For 10 crystals of space group Pm, I calculated the density and effective electron mass with PBEsol, using SIESTA. The values are collected below. The mean atomic mass requires no calculation beyond the formula itself.

| crystal | mean atomic mass (u) | density (g/cm³) | electron mass (mₑ) |
|---|---|---|---|
| HfSi2GeSn2N8 | 46.91 | 5.7 | 0.3 |
| Sr2SeSO6 | 38.23 | 4.4 | 0.7 |
| ZnCd3Se2S2 | 78.08 | 5.1 | 0.1 |
| Si5SnN8 | 26.51 | 3.9 | 0.6 |
| Hf3Si2GeN8 | 55.45 | 6.8 | 0.4 |
| ScAlGa2N4 | 33.43 | 4.7 | 0.3 |
| ScAl2InN4 | 33.72 | 4.5 | 0.3 |
| BaCdC2S2N2Cl2 | 43.68 | 3.4 | 0.7 |
| MgGaInSnN4 | 47.95 | 5.7 | 0.1 |
| Hf2Si2GeSnN8 | 51.18 | 6.2 | 0.4 |

Crystals with a higher mean atomic mass tend to have a higher density as well, although the trend is not strict. One departure from the trend: BaCdC2S2N2Cl2 has a higher mean atomic mass than ScAlGa2N4 (43.68 u versus 33.43 u), while its density is lower (3.4 g/cm³ versus 4.7 g/cm³). The density of BaCdC2S2N2Cl2 is lower than that of ScAlGa2N4 despite its heavier atoms, because those atoms take up more room: a volume per atom of 21.5 Å³ against 11.9 Å³. Density is the mean atomic mass divided by the volume per atom, and here the difference in volume outweighs the difference in mass.